Calculated surface energy, work function and mean nearest-neighbour distance of films with (110) faces

Here we collect 11 films with (110) faces. For each one the table gives the surface energy, work function and mean nearest-neighbour distance, calculated with PBEsol using SIESTA 5.4.2.

| crystal | crystal structure | film | surface energy (J/m²) | work function (eV) | mean nearest-neighbour distance (Å) |
|---|---|---|---|---|---|
| TiN(110) | rock salt | 9.0 Å | 3.1 | 2.9 | 2.040 |
| V(110) | bcc | 8.5 Å | 2.8 | 4.5 | 2.470 |
| FeNi2Pt(110) | Pmmm | 4.2 Å | 2.4 | 5.0 | 2.428 |
| Cu(110) | fcc | 6.3 Å | 2.4 | 4.2 | 2.460 |
| ZnCu(110) | CsCl type | 10.3 Å | 1.9 | 4.5 | 2.498 |
| TiVCN(110) | P4/mmm | 10.4 Å | 1.7 | 3.6 | 2.024 |
| LiCuPd2(110) | Heusler | 8.5 Å | 1.6 | 4.4 | 2.527 |
| ScAg(110) | CsCl type | 9.6 Å | 1.4 | 3.1 | 2.836 |
| LiLu2Pt(110) | Heusler | 9.6 Å | 1.3 | 2.9 | 2.870 |
| LiIn(110) | CsCl type | 9.4 Å | 0.6 | 3.2 | 2.955 |
| AgSe(110) | zinc blende | 8.3 Å | 0.4 | 5.9 | 2.561 |

Among these crystals, TiN(110) has the highest surface energy (3.1 J/m²) and AgSe(110) the lowest (0.4 J/m²). Crystals with a higher surface energy tend to have a smaller mean nearest-neighbour distance, though not in every case.

Compare V(110) with TiVCN(110): V(110) has a higher surface energy (2.8 J/m² versus 1.7 J/m²), and still its mean nearest-neighbour distance of 2.470 Å is larger than the 2.024 Å of TiVCN(110). A further counterexample: LiLu2Pt(110) has a higher surface energy than AgSe(110) (1.3 J/m² and 0.4 J/m²), yet the mean nearest-neighbour distance of LiLu2Pt(110) is larger, at 2.870 Å against 2.561 Å for AgSe(110). The mean surface energy is 1.2 J/m² for the 3 crystals that contain lithium and 2.0 J/m² for all others.